# Films that contain chlorine, calculated minimum direct gap and electron affinity

Calculated values (LDA, CP2K 2026.2) of the minimum direct gap and electron affinity are tabulated for 13 films that contain chlorine. Prior to these calculations, all structures had been relaxed with PBEsol.

<table>
<tr><th>crystal</th><th>crystal structure</th><th>film</th><th>minimum direct gap (eV)</th><th>electron affinity (eV)</th></tr>
<tr><td>Cu2BrCl(010)</td><td>Pmc2_1</td><td>19.8 Å</td><td>0.697</td><td>4.5</td></tr>
<tr><td>Si3SnCl(100)</td><td>–</td><td>13 Å, H-capped, Cl at the surface</td><td>0.827</td><td>5.2</td></tr>
<tr><td>Ca2SbCl(11-20)</td><td>P3m1</td><td>11.4 Å</td><td>1.123</td><td>3.0</td></tr>
<tr><td>Al2Ga2SbP2Cl3(100)</td><td>–</td><td>10 Å, Sb at the surface</td><td>1.373</td><td>4.0</td></tr>
<tr><td>Al2Ga2P3Cl3(100)</td><td>–</td><td>10 Å, P at the surface</td><td>1.442</td><td>4.5</td></tr>
<tr><td>Al2Ga2AsP2Cl3(100)</td><td>–</td><td>10 Å, As at the surface</td><td>1.469</td><td>4.3</td></tr>
<tr><td>Rb2TiCl6(111)</td><td>Fm-3m</td><td>17.1 Å</td><td>2.089</td><td>4.8</td></tr>
<tr><td>Ag5Br2Cl3(100)</td><td>Immm</td><td>3.9 Å</td><td>2.235</td><td>4.4</td></tr>
<tr><td>NaAgCl2(110)</td><td>P4/mmm</td><td>5.5 Å</td><td>2.452</td><td>4.1</td></tr>
<tr><td>KTlCl2(10-10)</td><td>P-3m1</td><td>15.0 Å</td><td>3.443</td><td>2.9</td></tr>
<tr><td>RbCl(001)</td><td>rock salt</td><td>9.8 Å</td><td>4.574</td><td>1.6</td></tr>
<tr><td>K3Na2Cl5(010)</td><td>Immm</td><td>6.1 Å</td><td>4.824</td><td>1.7</td></tr>
<tr><td>CsHClF(010)</td><td>Ima2</td><td>6.9 Å</td><td>4.838</td><td>2.0</td></tr>
</table>

Electron affinity: maximum for Si3SnCl(100) (5.2 eV), minimum for RbCl(001) (1.6 eV). Where the electron affinity is larger, the minimum direct gap is mostly smaller. Against the tendency, the minimum direct gap of Rb2TiCl6(111) is larger than that of Ca2SbCl(11-20) (2.089 eV against 1.123 eV), although Rb2TiCl6(111) has the larger electron affinity (4.8 eV against 3.0 eV).